Calculated values of degree of spin polarisation near the Fermi level and net spin moment per atom for crystals of space group Fm-3m

I ran LDA (VWN) calculations in FLEUR for 11 crystals of space group Fm-3m, and the table gives the degree of spin polarisation near the Fermi level and net spin moment per atom that came out of them. For the structures themselves I relied on a prior relaxation with PBEsol.

| crystal | degree of spin polarisation (%) | net moment per atom (μB) |
|---|---|---|
| Sr2FeMoSe6 | 2.04 | 0.4 |
| Mn3Si | 59.21 | 0.3 |
| FeNi6Pt | 66.43 | 0.9 |
| BaSrRu2O6 | 7.21 | 0.2 |
| Ba2RuSnO6 | 84.44 | 0.2 |
| Ru3Si | 8.47 | 0.3 |
| Fe3Si | 25.25 | 1.1 |
| Sr2FeWSe6 | 10.77 | 0.4 |
| Cs2TiInH6 | 99.71 | 0.1 |
| AlFe3 | 11.70 | 1.4 |
| Ba2TiRuO6 | 13.96 | 0.1 |

Of all the crystals here, Cs2TiInH6 has the highest degree of spin polarisation near the Fermi level (99.71 %), while Sr2FeMoSe6 has the lowest (2.04 %). As far as this table goes, the net spin moment per atom does not follow the degree of spin polarisation near the Fermi level in any recognisable way. If I take the 3 crystals that contain strontium, their degrees of spin polarisation near the Fermi level average 6.67 %. For the rest of the table the average is 46.15 %. Calculations of this kind do not show whether all of these crystals can be made, and some of them exist only on paper.